# Status of the longitudinal speed of sound and density calculations for crystals of space group R3

I have now computed longitudinal speed of sound and density for 8 crystals of space group R3 with PET-OMAD-S, running UPET 0.3.1, and the results are collected in the following table.

| crystal | longitudinal speed of sound (km/s) | density (g/cm³) |
|---|---|---|
| Pd4Si3Ge | 4.7 | 8.466 |
| Pd4Te5Se3 | 3.8 | 8.144 |
| Pd4TeSe7 | 3.9 | 7.675 |
| Hf3Si3N8 | 5.8 | 7.510 |
| Co3PdSi4 | 6.8 | 7.245 |
| Al2Ga3InN6 | 7.4 | 5.477 |
| Mg2SiGeSe6 | 4.6 | 4.781 |
| Ca3Ga3GeSn2H3 | 4.2 | 4.773 |

Knowing the density of a crystal here tells me little about its longitudinal speed of sound. Of the crystals in the table, Al2Ga3InN6 has the highest longitudinal speed of sound (7.4 km/s) and Pd4Te5Se3 the lowest longitudinal speed of sound (3.8 km/s).